We calculated the distance to the site's neighbours and substitution energy for 17 germanium-doped crystals that contain arsenic using r2SCAN in VASP 6.6.1, and the results are gathered in the table.

```json
[
  {"crystal": "Cu3AsS4", "crystal structure": "P-43m", "defect": "Ge-doped, cell of 32 atoms", "mean distance to neighbours (Å)": 2.2658, "substitution energy (eV)": -1.20},
  {"crystal": "Al2BAs3", "crystal structure": "P3m1", "defect": "Ge-doped, cell of 36 atoms", "mean distance to neighbours (Å)": 2.6127, "substitution energy (eV)": -1.03},
  {"crystal": "ZrCuSiAs", "crystal structure": "P4/nmm", "defect": "Ge-doped, cell of 32 atoms", "mean distance to neighbours (Å)": 2.6216, "substitution energy (eV)": 0.65},
  {"crystal": "In3SbAs2", "crystal structure": "P3m1", "defect": "Ge-doped, cell of 24 atoms", "mean distance to neighbours (Å)": 2.6226, "substitution energy (eV)": 0.76},
  {"crystal": "GaAlAs2", "crystal structure": "P2/m", "defect": "Ge-doped, cell of 32 atoms", "mean distance to neighbours (Å)": 2.4547, "substitution energy (eV)": 1.13},
  {"crystal": "GaInAsP", "crystal structure": "R3m", "defect": "Ge-doped, cell of 32 atoms", "mean distance to neighbours (Å)": 2.4415, "substitution energy (eV)": 1.33},
  {"crystal": "In6SbAs5", "crystal structure": "P3m1", "defect": "Ge-doped, cell of 36 atoms", "mean distance to neighbours (Å)": 2.6127, "substitution energy (eV)": 1.34},
  {"crystal": "GaIn3As4", "crystal structure": "Amm2", "defect": "Ge-doped, cell of 32 atoms", "mean distance to neighbours (Å)": 2.6072, "substitution energy (eV)": 1.44},
  {"crystal": "In2AsP", "crystal structure": "Cm", "defect": "Ge-doped, cell of 24 atoms", "mean distance to neighbours (Å)": 2.6066, "substitution energy (eV)": 1.44},
  {"crystal": "In3As2P", "crystal structure": "Pmm2", "defect": "Ge-doped, cell of 24 atoms", "mean distance to neighbours (Å)": 2.6096, "substitution energy (eV)": 1.45},
  {"crystal": "In3AsP2", "crystal structure": "Pmm2", "defect": "Ge-doped, cell of 24 atoms", "mean distance to neighbours (Å)": 2.6124, "substitution energy (eV)": 1.57},
  {"crystal": "Al2In4SbAs5", "crystal structure": "Cm", "defect": "Ge-doped, cell of 24 atoms", "mean distance to neighbours (Å)": 2.5953, "substitution energy (eV)": 1.67},
  {"crystal": "AlGaIn2As4", "crystal structure": "R3m", "defect": "Ge-doped, cell of 32 atoms", "mean distance to neighbours (Å)": 2.5546, "substitution energy (eV)": 1.73},
  {"crystal": "AlInAs2", "crystal structure": "P-4m2", "defect": "Ge-doped, cell of 32 atoms", "mean distance to neighbours (Å)": 2.5566, "substitution energy (eV)": 2.08},
  {"crystal": "Rb3As", "crystal structure": "P6_3/mmc", "defect": "Ge-doped, cell of 24 atoms", "mean distance to neighbours (Å)": 3.8371, "substitution energy (eV)": 2.25},
  {"crystal": "Al6AsP5", "crystal structure": "Cm", "defect": "Ge-doped, cell of 36 atoms", "mean distance to neighbours (Å)": 2.4440, "substitution energy (eV)": 2.74},
  {"crystal": "B3AsP2", "crystal structure": "Pmm2", "defect": "Ge-doped, cell of 24 atoms", "mean distance to neighbours (Å)": 2.2678, "substitution energy (eV)": 2.90}
]
```

The distance to the site's neighbours spans a range from 2.2658 Å for Ge-doped Cu3AsS4 up to 3.8371 Å for Ge-doped Rb3As, which mark the smallest and largest values in the set. Within this table, the substitution energy and the distance to the site's neighbours look unrelated.